Here you find calculated band gaps for 7 crystals that contain antimony. The method is HSE06, and the program is VASP. Before these calculations, the structures were relaxed with a different method, PBE. The column with mean atomic mass is not a result of the calculations. It follows directly from the formula.

```
crystal,mean atomic mass (u),band gap (eV)
Al3Ga3Sb4As2 (Pm),77.25,0.4
Li3SbTe4O12 (P1),42.25,3.6
LaScSb2O6 (R3m),52.34,4.6
Al3SbAsP (Imm2),51.43,1.8
AlB6Sb7 (R3),67.44,1.3
Ga2SbP (P-4m2),73.05,0.7
Al3Ga3SbN5 (P3m1),40.16,0.0
```

The band gap is largest for LaScSb2O6 (4.6 eV) and smallest for Al3Ga3SbN5 (0.0 eV). Knowing the mean atomic mass of a crystal in this table does not help you guess its band gap.